**Maximum shift of a host atom and outward shift of the neighbours of point defects in crystals that contain nitrogen**

For 16 point defects in crystals that contain nitrogen, the maximum shift of a host atom and outward shift of the neighbours were obtained from SevenNet-l3i5 calculations in SevenNet and are collected in the following table.

```
crystal,crystal structure,defect,max. shift of a host atom (Å),mean outward shift of neighbours (Å)
NbWCN,Pmm2,"N vacancy, cell of 31 atoms",0.019,0.0
NbN,WC type,"N vacancy, cell of 35 atoms",0.059,0.0
SiGe5N8,Pm,"Si-on-Ge antisite (site 5 of 5), cell of 28 atoms",0.090,-0.1
Nb4CN3,Cm,"N vacancy (site 3 of 3), cell of 23 atoms",0.094,0.1
GaIn3N4,P3m1,"N vacancy (site 3 of 4), cell of 31 atoms",0.116,-0.1
ScN,rock salt,"N vacancy, cell of 31 atoms",0.129,0.1
ZrTi2N3,I4/mmm,"Zr vacancy, cell of 29 atoms",0.147,0.1
AlGa2In3N6,P3m1,"In-on-Ga antisite (site 2 of 2), cell of 36 atoms",0.165,0.2
SiGeSnN4,P2_1/m,"Ge-on-Sn antisite, cell of 28 atoms",0.167,-0.1
ScInN2,R-3m,"Sc vacancy, cell of 27 atoms",0.187,0.2
Si3Ge3N8,Pm,"Ge vacancy (site 3 of 3), cell of 27 atoms",0.194,0.1
LiGe2N3,Cmc2_1,"Ge vacancy, cell of 35 atoms",0.198,0.1
InAlN2,Pmn2_1,"Al-on-In antisite, cell of 32 atoms",0.231,-0.2
Sc4Al3InN8,C2/m,"N vacancy (next to 4 Al and 2 Sc), cell of 47 atoms",0.266,0.2
Al2Ga3InN6,Cm,"N-on-Al antisite (site 1 of 2), cell of 36 atoms",0.277,0.2
Ga2AsN,R3m,"As vacancy, cell of 27 atoms",0.516,-0.3
```

The smallest maximum shift of a host atom is obtained for the N vacancy in NbWCN, with 0.019 Å, and the largest for the As vacancy in Ga2AsN, with 0.516 Å. No consistent trend linking the maximum shift of a host atom to the outward shift of the neighbours can be identified from the values listed. For the 3 crystals that contain niobium, the maximum shift of a host atom averages 0.057 Å, against 0.206 Å for all other entries.